Results for crystals of two elements: mean nearest-neighbour distance, effective electron mass and density

Calculations with rVV10 in VASP have given us the mean nearest-neighbour distance, effective electron mass and density of 13 crystals of two elements, which are set out in the table below. The mean atomic mass in the table is not a result of the calculations but follows directly from the formula.

```
crystal,structure,mean nearest-neighbour distance (Å),mean atomic mass (u),electron mass (mₑ),density (g/cm³)
HfCl4,P2/c,2.39,64,2.4,3.99
AsSe2,C2,2.45,78,0.3,4.80
SnS2,R-3m,2.62,61,0.4,4.29
WSe2,P6_3/mmc,2.58,114,0.5,8.79
C5F4,P2_1/c,1.37,15,6.6,2.14
SiS2,CdI2 type,2.34,31,0.4,2.74
HfS2,CdI2 type,2.57,81,0.6,5.93
H11C19,P2_1/c,1.16,8,2.8,1.31
PbO,P4/nmm,2.37,112,0.2,8.89
H4C5,P2_1/c,1.13,7,3.5,1.31
Nb2O5,C2/m,1.88,38,0.6,4.38
V2O5,P-1,1.70,26,2.9,3.30
SnS,Pnma,2.68,75,0.2,4.82
```

For the rest of the table the mean effective electron mass is 0.8 mₑ, whereas for the 3 crystals that contain carbon it is 4.3 mₑ. As the effective electron mass becomes larger, the mean nearest-neighbour distance generally becomes smaller, though a few crystals may depart from this pattern. This tendency does not hold everywhere. WSe2 has a larger effective electron mass than PbO (0.5 mₑ against 0.2 mₑ), yet its mean nearest-neighbour distance of 2.58 Å is larger than the 2.37 Å of PbO.